This table holds calculated elastic constant C44 and bulk modulus for 13 crystals of space group R3m that contain oxygen. The method is MACE-MPA-0, the program MACE 0.3.16.

```
crystal,C44 (GPa),bulk modulus (GPa)
AlGaCO,47.6,107.50
SrHfO2,26.7,71.19
KNbO3,25.9,95.21
ScZn3InO6,42.0,129.37
LiAgO,17.4,63.03
Zn4CdO5,26.6,115.47
SrZrO2,31.8,97.08
Mg3GaInO6,51.2,129.73
LaInTeO,14.4,53.55
AlInCdO4,30.2,143.71
SrTiO2,32.7,80.22
Al4Bi3AsO12,20.1,111.25
Mg3CdSiSnO8,59.0,150.16
```

Crystals with a higher elastic constant C44 mostly have a higher bulk modulus as well. AlGaCO and AlInCdO4 run against this: AlGaCO has the higher elastic constant C44 (47.6 GPa against 30.2 GPa), yet its bulk modulus is lower (107.50 GPa against 143.71 GPa). Mg3CdSiSnO8 has the highest bulk modulus, 150.16 GPa, and LaInTeO the lowest, 53.55 GPa.